Volume per atom and band gap across crystals that contain cadmium

The table lists the volume per atom and band gap of 13 crystals that contain cadmium, calculated with PBE+D3(BJ) in Quantum ESPRESSO 7.5. Mean atomic masses come from the chemical formulas, not from the calculations.

```json
[
  {"crystal": "CaCdF4 (P4/nmm)", "volume per atom (Å³)": 14.63, "band gap (eV)": 2.5, "mean atomic mass (u)": 38},
  {"crystal": "CdO (P4_2/mnm)", "volume per atom (Å³)": 17.36, "band gap (eV)": 0.0, "mean atomic mass (u)": 64},
  {"crystal": "CdS (rock salt)", "volume per atom (Å³)": 20.00, "band gap (eV)": 0.2, "mean atomic mass (u)": 72},
  {"crystal": "CdS (WC type)", "volume per atom (Å³)": 20.62, "band gap (eV)": 0.0, "mean atomic mass (u)": 72},
  {"crystal": "MgZnCdS3 (P3m1)", "volume per atom (Å³)": 22.22, "band gap (eV)": 1.8, "mean atomic mass (u)": 50},
  {"crystal": "ZnCd3Se4 (I-42m)", "volume per atom (Å³)": 23.40, "band gap (eV)": 0.6, "mean atomic mass (u)": 90},
  {"crystal": "MgCdS2 (P3m1)", "volume per atom (Å³)": 23.62, "band gap (eV)": 2.0, "mean atomic mass (u)": 50},
  {"crystal": "Cd2SeS (P-4m2)", "volume per atom (Å³)": 26.86, "band gap (eV)": 0.8, "mean atomic mass (u)": 84},
  {"crystal": "ZnCdBr4 (C2/m)", "volume per atom (Å³)": 27.06, "band gap (eV)": 2.8, "mean atomic mass (u)": 83},
  {"crystal": "Cd4TeSeS2 (I-42m)", "volume per atom (Å³)": 28.25, "band gap (eV)": 0.6, "mean atomic mass (u)": 90},
  {"crystal": "Cd2AsCl (R3m)", "volume per atom (Å³)": 29.36, "band gap (eV)": 0.0, "mean atomic mass (u)": 84},
  {"crystal": "Cd2TeS (P-4m2)", "volume per atom (Å³)": 29.71, "band gap (eV)": 0.5, "mean atomic mass (u)": 96},
  {"crystal": "Cd2BiCl (R3m)", "volume per atom (Å³)": 34.17, "band gap (eV)": 0.0, "mean atomic mass (u)": 117}
]
```

Broadly, a higher mean atomic mass goes with a larger volume per atom in this set. CdS (rock salt) runs against this trend: its mean atomic mass is higher than that of MgCdS2 (72 u against 50 u), yet its volume per atom, at 20.00 Å³, is smaller than the 23.62 Å³ of MgCdS2. The largest volume per atom in the table belongs to Cd2BiCl (34.17 Å³), the smallest to CaCdF4 (14.63 Å³).